Calculated distance to the site's neighbours and change in volume per atom of point defects in crystals that contain magnesium

For 6 point defects in crystals that contain magnesium, the table gives distance to the site's neighbours and change in volume per atom. The values come from MACE-MPA-0 calculations that I run in MACE.

| crystal | crystal structure | defect | mean distance to neighbours (Å) | change in volume (%) |
|---|---|---|---|---|
| Y2MgGe2 | P4/mbm | Lu-doped, cell of 30 atoms | 3.362 | -0.431 |
| MgSe2 | Pa-3 | Br-doped, cell of 24 atoms | 2.818 | 1.106 |
| MgZnCdTe3 | P3m1 | Sb-doped, cell of 36 atoms | 2.811 | 0.382 |
| Mg3P2 | Pn-3m | 25% Se | 2.775 | 2.430 |
| La2MgGeO6 | R-3 | Bi-doped, cell of 70 atoms | 2.241 | 3.319 |
| MgZn3O4 | P3m1 | 16.7% In | 2.219 | 4.407 |

Of all the crystals here, MgZn3O4 with 16.7% In comes out with the largest change in volume per atom (4.407 %), while Lu-doped Y2MgGe2 has the smallest (-0.431 %). The distance to the site's neighbours and the change in volume per atom mostly run against each other. A larger distance to the site's neighbours usually comes with a smaller change in volume per atom. Compare Br-doped MgSe2 with Sb-doped MgZnCdTe3. The distance to the site's neighbours is 2.818 Å for Br-doped MgSe2 and 2.811 Å for Sb-doped MgZnCdTe3. The change in volume per atom is 1.106 % and 0.382 %. So Br-doped MgSe2 has the larger distance to the site's neighbours and yet the larger change in volume per atom. Sb-doped MgZnCdTe3 has a change in volume per atom of 0.382 % and Mg3P2 with 25% Se one of 2.430 %, although their distance to the site's neighbours is almost the same (2.811 Å and 2.775 Å).